Exercise: comparing density and volume per atom across crystals of two elements

Let us work through a set of 11 crystals of two elements. Their density and volume per atom were calculated with ABACUS 3.10.1 at the rPW86PBE level and are listed below. One column is different: the mean atomic mass is simply taken from the formula of each crystal.

| crystal | structure | density (g/cm³) | mean atomic mass (u) | volume per atom (Å³) |
|---|---|---|---|---|
| KCl | rock salt | 2.0 | 37.27 | 31.15 |
| NaCl | rock salt | 2.1 | 29.22 | 23.45 |
| CaF2 | fluorite | 3.1 | 26.02 | 14.01 |
| SiC | zinc blende | 3.1 | 20.05 | 10.78 |
| ZnS | zinc blende | 3.9 | 48.72 | 20.76 |
| CsBr | CsCl type | 4.1 | 106.41 | 42.61 |
| InP | zinc blende | 4.4 | 72.90 | 27.35 |
| ZnSe | zinc blende | 4.9 | 72.18 | 24.41 |
| CdTe | zinc blende | 5.3 | 120.00 | 37.93 |
| Ag2S | antifluorite | 6.4 | 82.60 | 21.34 |
| PbTe | rock salt | 7.4 | 167.40 | 37.48 |

Comparing the columns, crystals with a higher mean atomic mass mostly have a larger volume per atom as well. A departure from this is found for Ag2S and KCl. Although the mean atomic mass of Ag2S is higher (82.60 u versus 37.27 u), its volume per atom is smaller (21.34 Å³ versus 31.15 Å³).

ZnS and NaCl also go against the tendency. The mean atomic mass of ZnS is higher (48.72 u versus 29.22 u), and still the volume per atom of ZnS, at 20.76 Å³, is smaller than that of NaCl, at 23.45 Å³. If we sort by volume per atom, CsBr comes out on top with 42.61 Å³ and SiC ends up last with 10.78 Å³.